## Crystals that contain lead: density and mean nearest-neighbour distance

The table lists the density and mean nearest-neighbour distance of 12 crystals that contain lead, calculated with MACE-MPA-0 in MACE 0.3.16.

| crystal | density (g/cm³) | mean nearest-neighbour distance (Å) |
|---|---|---|
| Zn5PbTe5Se (P3m1) | 5.5 | 2.678 |
| RuPbO3 (R3m) | 9.1 | 2.121 |
| ZrHf2NbPb4O12 (I4/mmm) | 9.0 | 2.224 |
| Li4ZnRh2Pb (R3m) | 6.9 | 2.598 |
| PbIF (P4/nmm) | 6.7 | 2.861 |
| Ti2SnPbO6 (Amm2) | 6.5 | 1.957 |
| V3Pb (Pm-3n) | 9.5 | 2.580 |
| CdPbS2 (I4/mcm) | 6.9 | 2.745 |
| ZnHgPbS3 (P3m1) | 5.8 | 2.513 |
| Ni3Pb2Se2 (R-3m) | 9.2 | 2.480 |
| BaCaPb2O6 (P4/mmm) | 7.2 | 2.309 |
| Sr2NbPbO6 (P4mm) | 5.9 | 2.175 |

PbIF has the largest mean nearest-neighbour distance in the table, 2.861 Å. The smallest value, 1.957 Å, belongs to Ti2SnPbO6. In this table the mean nearest-neighbour distance and the density show no clear relation. The mean nearest-neighbour distance of Li4ZnRh2Pb (2.598 Å) is close to that of V3Pb (2.580 Å). Their density, however, differs clearly, at 6.9 g/cm³ and 9.5 g/cm³.